**Calculated change in volume per atom and distance to the site's neighbours of tungsten-doped crystals**

Take 9 tungsten-doped crystals. Their change in volume per atom and distance to the site's neighbours, as listed below, were obtained from PET-MAD-S 1.6 calculations in UPET 0.3.1.

```
crystal     crystal structure                     defect  change in volume (%)  mean distance to neighbours (Å)
Mo                        bcc  W-doped, cell of 32 atoms                 0.062                             2.74
Zr2HfTiSi4                 Pm  W-doped, cell of 32 atoms                −1.990                             2.65
BaSi2               CdI2 type  W-doped, cell of 27 atoms                −1.735                             2.65
NbB2                   P6/mmm  W-doped, cell of 54 atoms                −0.439                             2.44
Zr3Ta2C5                 R-3m  W-doped, cell of 30 atoms                −1.690                             2.26
Ti3Nb2CN4                  Cm  W-doped, cell of 30 atoms                −0.683                             2.18
TiMoN2               P6_3/mmc  W-doped, cell of 32 atoms                −0.107                             2.17
Nb2N                CdI2 type  W-doped, cell of 27 atoms                −0.748                             2.16
KNbO3                     R3m  W-doped, cell of 35 atoms                −2.628                             1.94
```

The change in volume per atom and the distance to the site's neighbours do not track each other here. Knowing one tells you little about the other. Look at the 3 crystals that contain nitrogen. On average their change in volume per atom is −0.513 %. For the rest it is −1.403 %. W-doped Mo has the largest change in volume per atom here, 0.062 %. W-doped KNbO3 has the smallest, −2.628 %.